**Density and volume per atom for a set of crystals of space group P-3m1**

We calculated the density and volume per atom of 18 crystals of space group P-3m1 with MACE-MPA-0, using MACE 0.3.16, and collected the results in the table below. The mean atomic mass is not a calculated result. It follows directly from the formula.

\begin{tabular}{lrrr}
\hline
crystal & density (g/cm³) & volume per atom (Å³) & mean atomic mass (u) \\
\hline
Ta2W & 17.04 & 17.73 & 182 \\
Hf4CS2N & 11.34 & 14.71 & 101 \\
NiAu2PdSn4 & 10.08 & 21.28 & 129 \\
ZnPtSe2 & 8.79 & 19.77 & 105 \\
ZnCu5 & 8.55 & 12.40 & 64 \\
SrAu2SnO4 & 7.77 & 17.75 & 83 \\
ZrNb2CN2 & 7.57 & 11.59 & 53 \\
Gd2SO2 & 7.26 & 17.32 & 76 \\
In2O3 & 7.10 & 12.99 & 56 \\
Ba3ZrNb2O9 & 6.28 & 14.68 & 56 \\
Ba2MnSnO6 & 5.76 & 15.69 & 54 \\
CaCd2Sb2 & 5.69 & 29.68 & 102 \\
Ga2O3 & 5.45 & 11.42 & 37 \\
InAgBr2 & 5.17 & 30.72 & 96 \\
Zr2InS3 & 5.11 & 21.32 & 66 \\
YScMn2O6 & 4.56 & 12.37 & 34 \\
Sc3C2F & 3.82 & 12.88 & 30 \\
NaLi2H3 & 1.10 & 10.02 & 7 \\
\hline
\end{tabular}

For the volume per atom, the range runs from 10.02 Å³ for NaLi2H3 up to 30.72 Å³ for InAgBr2. The volume per atom and the mean atomic mass mostly move together here. A crystal with a larger volume per atom usually also has a higher mean atomic mass.

For InAgBr2 against Ta2W it works the other way: the larger volume per atom belongs to InAgBr2 (30.72 Å³ against 17.73 Å³), but the mean atomic mass of InAgBr2 is lower (96 u against 182 u). Among the 3 crystals that contain indium, the mean volume per atom comes to 21.68 Å³. The other crystals reach a mean of 15.95 Å³.